A table of distance to the site's neighbours, density of states near the Fermi level and change in volume per atom for cadmium-doped crystals

The 10 cadmium-doped crystals in the table were treated with PBEsol in the unnamed plane-wave code, and their distance to the site's neighbours, density of states near the Fermi level and change in volume per atom are given as calculated.

| crystal | crystal structure | defect | mean distance to neighbours (Å) | DOS within 0.4 eV of the Fermi level (states/eV per atom) | change in volume (%) |
|---|---|---|---|---|---|
| AlNi | CsCl type | Cd-doped, cell of 32 atoms | 2.63 | 0.405 | 2.972 |
| CoSi2 | fluorite | Cd-doped, cell of 48 atoms | 2.58 | 0.329 | 2.679 |
| FeNi3 | Cu3Au type | Cd-doped, cell of 32 atoms | 2.57 | 0.909 | 2.465 |
| AlRu | CsCl type | Cd-doped, cell of 32 atoms | 2.71 | 0.696 | 1.408 |
| WSi2 | I4/mmm | Cd-doped, cell of 48 atoms | 2.71 | 0.204 | 1.381 |
| NbN | NiAs type | Cd-doped, cell of 36 atoms | 2.32 | 0.279 | 1.059 |
| W | bcc | Cd-doped, cell of 32 atoms | 2.79 | 0.470 | 0.457 |
| Ti | hcp | Cd-doped, cell of 36 atoms | 2.90 | 1.270 | 0.413 |
| Au | I4/mmm | Cd-doped, cell of 36 atoms | 2.90 | 0.279 | 0.292 |
| GaInSb2 | R3m | Cd-doped, cell of 32 atoms | 2.74 | 0.153 | -0.493 |

Ordered by distance to the site's neighbours, the crystals fall roughly into the reverse order of change in volume per atom. The trend does not hold for Cd-doped AlNi relative to Cd-doped NbN. The distance to the site's neighbours is larger for Cd-doped AlNi (2.63 Å) than for Cd-doped NbN (2.32 Å), while the change in volume per atom is larger for Cd-doped AlNi (2.972 %) than for Cd-doped NbN (1.059 %).